Computed mean nearest-neighbour distance and density of crystals that contain lithium

For 13 crystals that contain lithium, I calculated the mean nearest-neighbour distance and density with SevenNet-l3i5 in SevenNet 0.13.0, and the results are in the table below. As for the mean atomic mass, that is taken from the formula rather than calculated.

| crystal | mean atomic mass (u) | mean nearest-neighbour distance (Å) | density (g/cm³) |
|---|---|---|---|
| LiAu2 (CdI2 type) | 133.63 | 2.807 | 13.3 |
| LiTlPd2 (I4/mmm) | 106.04 | 2.833 | 10.5 |
| LiGa2Pt (Heusler) | 85.37 | 2.676 | 9.6 |
| LiGa2Ru (Heusler) | 61.86 | 2.630 | 7.3 |
| LiMoN2 (R3m) | 32.73 | 2.093 | 5.5 |
| LiInSe2 (I-42d) | 69.93 | 2.594 | 4.3 |
| NaLiTe2 (P6_3/mmc) | 71.28 | 3.005 | 4.1 |
| Li12Ag3Hg (Pm-3m) | 37.97 | 2.794 | 3.7 |
| LiBeAs (P4/nmm) | 30.29 | 2.447 | 3.5 |
| Li3PSe2S2 (P-42_1m) | 34.23 | 2.295 | 2.6 |
| Li7InO4 (C2/m) | 18.95 | 1.879 | 2.4 |
| NaLi3C2O6 (C2/m) | 13.65 | 1.569 | 2.1 |
| Li2C3 (C2/m) | 9.98 | 1.686 | 1.8 |

- There is a tendency for a higher mean atomic mass to come with a higher density.
- Against this, NaLiTe2 has a higher mean atomic mass than LiGa2Ru (71.28 u against 61.86 u), while its density is lower: 4.1 g/cm³ against 7.3 g/cm³.
- It may look odd that NaLiTe2 is less dense than LiGa2Ru when its atoms are heavier. They just take up more room, 28.602 Å³ per atom against 14.011 Å³, and density is mass divided by that volume.
- Likewise, Li12Ag3Hg has a higher mean atomic mass than LiMoN2, 37.97 u against 32.73 u, but a lower density, 3.7 g/cm³ against 5.5 g/cm³.
- Although its atoms are heavier, Li12Ag3Hg comes out less dense than LiMoN2. Its volume per atom is 17.208 Å³, compared with 9.869 Å³ for LiMoN2, and that larger volume outweighs the extra mass.
- LiAu2 has the highest density in the table, at 13.3 g/cm³, and Li2C3 the lowest, at 1.8 g/cm³.